## Crystals of the CsCl type and their calculated volume per atom and density

For 17 crystals of the CsCl type, the table gives the volume per atom and density as obtained from SevenNet-0 calculations carried out with SevenNet. The mean atomic mass in the table is not a result of the calculations but follows directly from the chemical formula.

```
crystal  volume per atom (Å³)  density (g/cm³)  mean atomic mass (u)
LiF                      8.35              2.6                 12.97
ZnO                      9.73              6.9                 40.69
BePd                    11.35              8.4                 57.72
AlNi                    12.02              5.9                 42.84
NiGe                    12.84              8.5                 65.66
TiFe                    12.91              6.7                 51.86
FeMo                    13.27              9.5                 75.90
PtSi                    14.67             12.6                111.58
TiPt                    16.12             12.5                121.47
MgMn                    17.18              3.8                 39.62
HfPt                    18.43             16.8                186.79
MnHg                    18.54             11.4                127.76
YHg                     26.05              9.2                144.75
LiGd                    26.43              5.2                 82.09
InSn                    27.44              7.1                116.76
SnSb                    27.72              7.2                120.23
PrMg                    30.00              4.6                 82.61
```

- The largest volume per atom in the table belongs to PrMg (30.00 Å³), the smallest to LiF (8.35 Å³).
- There is a general tendency in the table for the mean atomic mass to be higher when the volume per atom is larger.
- PrMg and HfPt go against this trend. PrMg has the larger volume per atom of the two (30.00 Å³ against 18.43 Å³), yet its mean atomic mass, 82.61 u, is lower than that of HfPt, 186.79 u.
- One more exception involves MgMn and NiGe. If we compare the two, the volume per atom of MgMn is larger, 17.18 Å³ against 12.84 Å³. Its mean atomic mass, however, is lower: 39.62 u for MgMn and 65.66 u for NiGe.